The table below lists the Poisson's ratio and formation energy of 11 crystals of three elements, all of which I calculated with PET-MAD-S 1.6 in UPET 0.3.1.

\begin{tabular}{lrrr}
\hline
crystal & structure & Poisson's ratio & formation energy (eV/atom) \\
\hline
CaBe2N2 & P-3m1 & 0.1517 & -1.2008 \\
Ti3Mo5N8 & Pmm2 & 0.2141 & -1.0382 \\
Ti3VSi4 & Pm & 0.2207 & -0.7074 \\
Ga5As2P3 & R3m & 0.2375 & -0.4826 \\
ZrWN2 & P-6 & 0.2724 & -1.0747 \\
BaMg2Pb & P4/mmm & 0.2853 & -0.1221 \\
Mg10AlTl & C2 & 0.2926 & -0.0039 \\
Nb2RuMo & P4/mmm & 0.3029 & -0.2612 \\
BiSbTe3 & Cc & 0.3091 & -0.1092 \\
YGaN2 & P3m1 & 0.3594 & -1.0263 \\
CdSn2As2 & R-3m & 0.3599 & -0.0759 \\
\hline
\end{tabular}

In general I found that a higher Poisson's ratio goes together with a higher formation energy, but not in every case. I noticed at least one case that does not fit. With 0.3594, the Poisson's ratio of YGaN2 is higher than the 0.2853 of BaMg2Pb, but the formation energy of YGaN2 is lower, at -1.0263 eV/atom against -0.1221 eV/atom.

The 4 crystals that contain nitrogen have a mean formation energy of -1.0850 eV/atom, while the others have a mean of -0.2518 eV/atom. I found the highest formation energy for Mg10AlTl, at -0.0039 eV/atom, while the lowest belongs to CaBe2N2, at -1.2008 eV/atom.